Overview of lattice parameter a and band gap in crystals with the rock-salt structure

Here you will find 12 crystals with the rock-salt structure together with their lattice parameter a and band gap. Every value comes from an r2SCAN calculation run in VASP.

```
crystal  a (Å)  band gap (eV)
TiN      4.240            0.0
NbC      4.481            0.0
HfN      4.513            0.0
TiSi     5.093            0.0
PbO      5.217            0.3
NaCl     5.594            6.0
GaSb     5.746            0.0
AgBr     5.784            1.2
KCl      6.298            5.8
SnTe     6.370            0.1
PbTe     6.535            1.1
RbCl     6.619            5.6
```

Along NaCl 6.0 eV, KCl 5.8 eV, RbCl 5.6 eV, where one element descends its group, the band gap drops steadily from one member to the next. As a rule of thumb for this set, the larger the band gap, the larger the lattice parameter a, with some exceptions. An example that goes the other way: the band gap of NaCl (6.0 eV) is larger than that of SnTe (0.1 eV), and still NaCl has a smaller lattice parameter a, 5.594 Å compared with 6.370 Å.